The table lists the ionisation energy and band gap of 13 sheets that contain antimony, calculated with r2SCAN+rVV10 in VASP.

```
crystal                                 form  ionisation energy (eV)  band gap (eV)
Ge2Sb2Se5                           2 layers                    5.04            0.4
SnSb2Te4                            2 layers                    4.78            0.5
GeSnSb4Te8                      single layer                    4.80            0.6
BSb                             single layer                    4.67            0.4
Sb4Se3S3                            2 layers                    5.68            0.8
BiSbTeSe2                           2 layers                    5.62            0.9
Bi2Sb2Te4SeS                    single layer                    5.30            0.9
Ge2Sb2S5      turned 180°, S over a deeper S                    5.42            0.6
Bi4Sb2Te8S                      single layer                    5.35            0.9
MnSb2F12                            2 layers                    8.48            2.5
Sb4Te3Se3                           2 layers                    5.06            0.3
BiSb5Te6Se3                         2 layers                    5.03            0.6
PbSb2Te4                            2 layers                    4.92            0.6
```

In most cases, the crystals with the higher ionisation energy also have the larger band gap. A departure from this pattern appears for Sb4Te3Se3 and GeSnSb4Te8. The ionisation energy is higher for Sb4Te3Se3 (5.06 eV) than for GeSnSb4Te8 (4.80 eV), yet the band gap is smaller for Sb4Te3Se3 (0.3 eV) than for GeSnSb4Te8 (0.6 eV). Across the table, the ionisation energy spans from 4.67 eV for BSb up to 8.48 eV for MnSb2F12.